Crystals of space group P4/mmm: volume per atom, degree of spin polarisation near the Fermi level and maximum atomic spin moment

The table lists the volume per atom, degree of spin polarisation near the Fermi level and maximum atomic spin moment of 9 crystals of space group P4/mmm, which we calculate with PBEsol in the unnamed code. The column for mean atomic mass follows directly from each formula and involves no calculation of the crystal.

| crystal | volume per atom (Å³) | degree of spin polarisation (%) | mean atomic mass (u) | max. spin moment of an atom (μB) |
|---|---|---|---|---|
| MnCuTe2 | 20.73 | 10 | 93.4 | 3.8 |
| FeCoNi6 | 10.52 | 75 | 58.4 | 2.8 |
| Fe6AuPt | 12.61 | 60 | 90.9 | 2.7 |
| Fe6AgPt | 12.56 | 60 | 79.8 | 2.7 |
| Fe6CuPt | 11.73 | 21 | 74.2 | 2.5 |
| Ti4NiRu5 | 13.74 | 13 | 75.6 | 0.6 |
| Cr5Ni4Pt | 11.29 | 16 | 69.0 | 0.3 |
| Al2Ni3 | 11.44 | 10 | 46.0 | 0.2 |
| Ba2TiRuO6 | 12.46 | 8 | 52.0 | 0.2 |

Splitting the table, we find a mean maximum atomic spin moment of 2.7 μB for the 4 crystals that contain iron and of 1.0 μB for all others. Crystals with a larger maximum atomic spin moment mostly have a higher mean atomic mass as well. One exception involves FeCoNi6 and Ti4NiRu5. The maximum atomic spin moment of FeCoNi6 is larger (2.8 μB against 0.6 μB), but its mean atomic mass is lower (58.4 u against 75.6 u).